## Minimum optical phonon frequency, bulk modulus and Young's modulus across crystals that contain chlorine

Below are 11 crystals that contain chlorine with their minimum optical phonon frequency, bulk modulus and Young's modulus, calculated with PET-OMat-S+D3(BJ) using UPET 0.3.1. Unlike the other columns, the mean atomic mass needs no calculation. The formula gives it.

```
crystal,min. optical phonon at Γ (cm⁻¹),bulk modulus (GPa),Young's modulus (GPa),mean atomic mass (u)
MgZnCl4 (P2/m),86.25,26.04,35.4,38.6
ScGaCl6 (R3),84.74,16.99,22.4,40.9
Ti4BrN4Cl3 (Fmm2),73.24,47.77,85.9,36.1
MgHgBr2Cl2 (Cm),48.66,19.78,21.5,75.9
K3Na2Cl5 (Immm),48.40,21.16,29.0,34.1
HfTiCl8 (P2),43.54,12.31,15.9,51.0
ZrHfCl8 (P2),41.14,11.35,15.4,55.3
TiPbCl6 (R3),37.85,13.48,15.2,58.5
C8NCl4 (P-1),36.15,11.88,16.8,19.4
TiBrCl (P4/nmm),35.18,54.76,89.8,54.4
SbPN2Cl4 (Cm),34.96,8.77,15.1,40.3
```

By bulk modulus, TiBrCl comes out on top with 54.76 GPa and SbPN2Cl4 at the bottom with 8.77 GPa. On the whole, the Young's modulus and the bulk modulus rise together, though not in every case.

C8NCl4 and TiPbCl6 go against this. C8NCl4 has the higher Young's modulus (16.8 GPa against 15.2 GPa), yet its bulk modulus is lower (11.88 GPa against 13.48 GPa). Crystals that contain bromine (3 of them) average 40.77 GPa in bulk modulus, against 15.25 GPa for the remainder.